## Calculated density and density of states near the Fermi level of crystals of space group Pm

For this report I calculated the density and density of states near the Fermi level of 9 crystals of space group Pm with rev-vdW-DF2, using VASP, and the results are collected in the table.

```
crystal,density (g/cm³),DOS within 0.2 eV of the Fermi level (states/eV per atom)
Nb3Co3Si2GeSn,7.5,0.885
Nb3Ir3Si2GeSn,10.5,0.655
PdReTe2Se2,8.6,0.549
TiNb2PdSi4,6.2,0.436
TaWS4,7.4,0.430
Mn2Ge2TeSe3,5.8,0.274
Zr3HfSi4,6.7,0.247
NbRhTe2Se2,7.1,0.207
Cd2Sn2Se3S,6.2,0.116
```

As far as I can see, the density of states near the Fermi level tends to be higher where the density is higher, with some exceptions. I noticed at least one case that does not fit. With 7.1 g/cm³, the density of NbRhTe2Se2 is higher than the 6.2 g/cm³ of TiNb2PdSi4, but the density of states near the Fermi level of NbRhTe2Se2 is lower, at 0.207 states/eV per atom against 0.436 states/eV per atom. I found the highest density for Nb3Ir3Si2GeSn, at 10.5 g/cm³, while the lowest belongs to Mn2Ge2TeSe3, at 5.8 g/cm³.